Volume per atom, density and band gap across a set of crystals of space group P3m1

Calculated with r2SCAN+D4 in VASP, the volume per atom, density and band gap of 10 crystals of space group P3m1 are collected in the table below. Unlike the other columns, the mean atomic mass comes from the formula rather than from the calculations.

```
crystal     volume per atom (Å³)  density (g/cm³)  mean atomic mass (u)  band gap (eV)
AlB2PN2                    9.108            3.269                  17.9          0.000
GaB2PN2                    9.403            4.425                  25.1          0.000
MgZnO2                    11.728            4.307                  30.4          2.326
Zn2NCl                    16.349            4.576                  45.1          0.319
Ga2AsP                    21.214            4.801                  61.3          1.293
AlGa2As3                  22.552            4.801                  65.2          1.318
GaIn3S4                   25.271            4.455                  67.8          1.295
Al4Te2SeS                 27.363            3.597                  59.3          1.338
MgCd2Se3                  27.717            4.853                  81.0          1.546
Hg6TeSe3S2                29.085            7.765                 136.0          0.000
```

Among these crystals, Hg6TeSe3S2 has the highest density, at 7.765 g/cm³, while AlB2PN2 has the lowest, at 3.269 g/cm³. In general, a higher mean atomic mass goes with a higher density in this table. The tendency does not hold for GaIn3S4 and Ga2AsP. Of the two, GaIn3S4 has the higher mean atomic mass (67.8 u against 61.3 u), while its density is lower: 4.455 g/cm³ against 4.801 g/cm³. More room per atom explains the result. With a volume per atom of 25.271 Å³ against 21.214 Å³ for Ga2AsP, GaIn3S4 is less dense even though its atoms are heavier. Averaged over the 3 crystals that contain aluminium, the density comes to 3.889 g/cm³. For the others the mean is 5.026 g/cm³.